## Results for crystals that contain nitrogen: shear modulus, formation energy, longitudinal speed of sound and Poisson's ratio

For 7 crystals that contain nitrogen, the table gives the shear modulus, formation energy, longitudinal speed of sound and Poisson's ratio. The values come from calculations with MACE-MPA-0, carried out in MACE.

```json
[
  {"crystal": "YSc5N6", "structure": "Pmmm", "shear modulus (GPa)": 151.63, "formation energy (eV/atom)": -1.889, "longitudinal speed of sound (km/s)": 9.184, "Poisson's ratio": 0.1725},
  {"crystal": "YSc4N5", "structure": "C2/m", "shear modulus (GPa)": 148.14, "formation energy (eV/atom)": -1.883, "longitudinal speed of sound (km/s)": 9.049, "Poisson's ratio": 0.1759},
  {"crystal": "Nb2V2CN3", "structure": "Imm2", "shear modulus (GPa)": 105.87, "formation energy (eV/atom)": -0.728, "longitudinal speed of sound (km/s)": 8.014, "Poisson's ratio": 0.3463},
  {"crystal": "Nb2VCN2", "structure": "P-3m1", "shear modulus (GPa)": 132.86, "formation energy (eV/atom)": -0.827, "longitudinal speed of sound (km/s)": 7.783, "Poisson's ratio": 0.2903},
  {"crystal": "Ti2MoN3", "structure": "P-3m1", "shear modulus (GPa)": 103.42, "formation energy (eV/atom)": -1.249, "longitudinal speed of sound (km/s)": 7.703, "Poisson's ratio": 0.3208},
  {"crystal": "Ti4Ta4CN7", "structure": "Amm2", "shear modulus (GPa)": 122.17, "formation energy (eV/atom)": -1.314, "longitudinal speed of sound (km/s)": 6.443, "Poisson's ratio": 0.3042},
  {"crystal": "Mo2AsN", "structure": "Pmm2", "shear modulus (GPa)": 52.50, "formation energy (eV/atom)": -0.090, "longitudinal speed of sound (km/s)": 5.755, "Poisson's ratio": 0.3913}
]
```

The formation energy is highest for Mo2AsN (-0.090 eV/atom). It is lowest for YSc5N6 (-1.889 eV/atom). The formation energy broadly follows the Poisson's ratio. Compare Ti2MoN3 with Nb2VCN2. The Poisson's ratio is 0.3208 for Ti2MoN3 and 0.2903 for Nb2VCN2. The formation energy, however, is -1.249 eV/atom for Ti2MoN3 and -0.827 eV/atom for Nb2VCN2, so it is lower for Ti2MoN3.